Given below are elastic constant C44 and Young's modulus of 10 crystals of space group I4/mmm, as calculated with MACE-MPA-0 using MACE 0.3.16.

```
crystal   C44 (GPa)  Young's modulus (GPa)
NaAgS             3                  17.72
SrC2              2                  51.71
Ce2CuS4           9                  58.70
La2AsO2          29                  96.74
V7Fe             55                 178.43
Zr3RuN4          85                 249.52
TiNb4N5          72                 286.19
CuIr2           128                 302.79
Ta2MoSi6        147                 344.50
NiIrRu2         215                 428.99
```

Where the Young's modulus is higher, the elastic constant C44 is usually higher as well. The trend is not followed by SrC2 and NaAgS. The Young's modulus of SrC2 is higher (51.71 GPa, against 17.72 GPa for NaAgS), while the elastic constant C44 of SrC2, at 2 GPa, is lower than the 3 GPa of NaAgS. NiIrRu2 has the highest Young's modulus in the table, at 428.99 GPa. NaAgS has the lowest, at 17.72 GPa.